Table of mean nearest-neighbour distance and density: crystals of space group P-3m1

Using LAMMPS 22 Jul 2025 at the EAM level, I obtained the mean nearest-neighbour distance and density of 17 crystals of space group P-3m1, as listed below. The column of mean atomic mass needs no calculation, since the formula determines it.

```
crystal	mean atomic mass (u)	mean nearest-neighbour distance (Å)	density (g/cm³)
Fe2Ni3	57.55	2.4584	8.754
FeNi5	58.22	2.4920	8.788
Co3Ni2Cu	59.62	2.4992	8.860
Ni2Pt	104.16	2.5017	14.367
Ni2Cu	60.31	2.5020	8.836
Fe2Pt	102.26	2.5326	13.807
NiCu5	62.74	2.5344	8.928
AlCoCu2	53.25	2.5362	7.014
Cu2Pt	107.39	2.5536	14.328
CoNiPd	74.68	2.5541	9.891
CoPd	82.68	2.5679	10.423
AlCu3	54.41	2.5697	6.960
Ta3Cu2	133.99	2.5727	13.700
Al5Cu	33.08	2.7532	3.418
TiTa2	136.59	2.8341	12.676
MgAl2	26.09	2.8948	2.358
ZrTi	69.55	2.9821	5.608
```

The density ranges from 2.358 g/cm³ for MgAl2 up to 14.367 g/cm³ for Ni2Pt. In most cases, the crystal with the higher density also has the higher mean atomic mass. I note an exception in FeNi5 and ZrTi: FeNi5 has the higher density (8.788 g/cm³, against 5.608 g/cm³ for ZrTi), while its mean atomic mass of 58.22 u is lower than the 69.55 u of ZrTi. Density is mean atomic mass over volume per atom. The mean mass is higher for ZrTi, but its volume per atom of 20.593 Å³ exceeds the 11.000 Å³ of FeNi5 by enough to make ZrTi less dense. The same happens for Ni2Pt and TiTa2. Of the two, Ni2Pt has the higher density (14.367 g/cm³, compared with 12.676 g/cm³ for TiTa2), and still its mean atomic mass, 104.16 u, is lower than the 136.59 u I get for TiTa2. TiTa2 is less dense than Ni2Pt although its atoms are heavier, because they take up more room: 17.892 Å³ per atom against 12.039 Å³. The 3 crystals that contain platinum have a mean density of 14.167 g/cm³. For the others the mean is 8.301 g/cm³.